**Data: band gap and density of crystals of space group I-4**

12 crystals of space group I-4, band gap and density. All values calculated with r2SCAN in VASP 6.6.1.

| crystal | band gap (eV) | density (g/cm³) |
|---|---|---|
| Ba2WMoO8 | 4.6 | 5.6 |
| ZnCu2PbSe4 | 0.0 | 6.2 |
| GeSnO4 | 3.4 | 3.7 |
| NaBeAgSnSe4 | 0.6 | 4.7 |
| SiPbO4 | 2.3 | 4.6 |
| SiGeSn2O8 | 2.4 | 6.4 |
| NaIn2AgSe4 | 1.1 | 4.8 |
| LuV2BiO8 | 2.6 | 7.0 |
| Ga2CuAuS4 | 0.8 | 5.5 |
| BeCdGe2As4 | 0.6 | 5.2 |
| MgHg4Te4Se | 0.2 | 6.9 |
| CuAuRe2O8 | 0.8 | 8.0 |

In this table, density does not follow band gap in any clear way. The density of CuAuRe2O8, 8.0 g/cm³, is the highest in the table. That of GeSnO4, 3.7 g/cm³, is the lowest.